Crystals of three elements compared by density of states near the Fermi level, degree of spin polarisation near the Fermi level and maximum atomic spin moment

For 8 crystals of three elements, we calculated the density of states near the Fermi level, degree of spin polarisation near the Fermi level and maximum atomic spin moment with PBE, using VASP. The results are collected in the table that follows. These calculations start from structures that had already been relaxed, using PBEsol rather than the method applied here. Unlike the other columns, the mean atomic mass requires no calculation of the crystal. The formula alone fixes it.

\begin{tabular}{lrrrrr}
\hline
crystal & structure & DOS within 0.2 eV of the Fermi level (states/eV per atom) & degree of spin polarisation (\%) & mean atomic mass (u) & max. spin moment of an atom (μB) \\
\hline
FeCO3 & R-3c & 0.85 & 100.00 & 23.2 & 3.60 \\
MnCoNi6 & R-3m & 1.29 & 39.27 & 58.3 & 3.16 \\
MnFeCo6 & P4/mmm & 1.46 & 13.69 & 58.0 & 2.55 \\
Fe3Ag3Sb2 & P4mm & 0.49 & 13.49 & 91.8 & 2.52 \\
MnHg2Ge2 & Fmmm & 0.37 & 50.77 & 120.3 & 0.84 \\
CoNiB & Fmmm & 0.80 & 19.64 & 42.8 & 0.63 \\
Co2RhMo & P4/mmm & 0.79 & 1.77 & 79.2 & 0.42 \\
Co2RhW & P4/mmm & 0.61 & 12.83 & 101.2 & 0.40 \\
\hline
\end{tabular}

Crystals with a larger maximum atomic spin moment tend to have a higher degree of spin polarisation near the Fermi level as well. Compare MnFeCo6 and MnHg2Ge2: the maximum atomic spin moment is larger for MnFeCo6 (2.55 μB, against 0.84 μB), while the degree of spin polarisation near the Fermi level is lower (13.69 %, against 50.77 %). If we separate the 3 crystals that contain iron from the rest, the mean maximum atomic spin moment comes to 2.89 μB for that group and 1.09 μB for the others. Of all the crystals in the table, FeCO3 has the largest maximum atomic spin moment, at 3.60 μB, and Co2RhW has the smallest, at 0.40 μB.